Table of maximum atomic spin moments for crystals that contain manganese

For 16 crystals that contain manganese, the maximum atomic spin moments were calculated with RPBE, using Quantum ESPRESSO. The table collects the results. Before these calculations, all structures were relaxed with a different method, PBEsol. The mean atomic mass is not a calculated result. It follows directly from the formula.

| crystal | structure | max. spin moment of an atom (μB) | mean atomic mass (u) |
|---|---|---|---|
| TiMnO3 | R-3 | 3.869 | 30.2 |
| Mn5O8 | C2/m | 3.460 | 31.0 |
| Mn3SeO6 | R3 | 3.824 | 34.0 |
| Mn3TeO6 | R3 | 3.966 | 38.8 |
| MnS | R-3m | 4.023 | 43.5 |
| Ti2MnFe9N3 | P-3m1 | 3.535 | 46.4 |
| MnAlCoNi | P4mm | 3.097 | 49.9 |
| Sr2MnWO6 | Fm-3m | 3.156 | 51.0 |
| BaSrMnWO6 | F-43m | 3.937 | 56.0 |
| BaSrMnWO6 | R-3m | 3.839 | 56.0 |
| Ba2MnWO6 | Fm-3m | 4.078 | 60.9 |
| LaMnPS | P4/nmm | 1.574 | 64.2 |
| Mn3MoGe4 | R3 | 2.163 | 68.9 |
| Mn2Ni9Pt | P4/mmm | 3.144 | 69.4 |
| Mn5Se8 | C2/m | 2.730 | 69.7 |
| MnTe | Cmc2_1 | 4.064 | 91.3 |

In this table, the maximum atomic spin moment and the mean atomic mass show no clear relation. The maximum atomic spin moment hardly separates TiMnO3 from BaSrMnWO6 (F-43m) (3.869 μB against 3.937 μB). Their mean atomic masses, 30.2 u and 56.0 u, differ clearly.

The largest maximum atomic spin moment belongs to Ba2MnWO6 (4.078 μB), the smallest maximum atomic spin moment to LaMnPS (1.574 μB). Averaged over the 8 crystals that contain oxygen, the maximum atomic spin moment is 3.766 μB. For the remaining crystals it is 3.041 μB.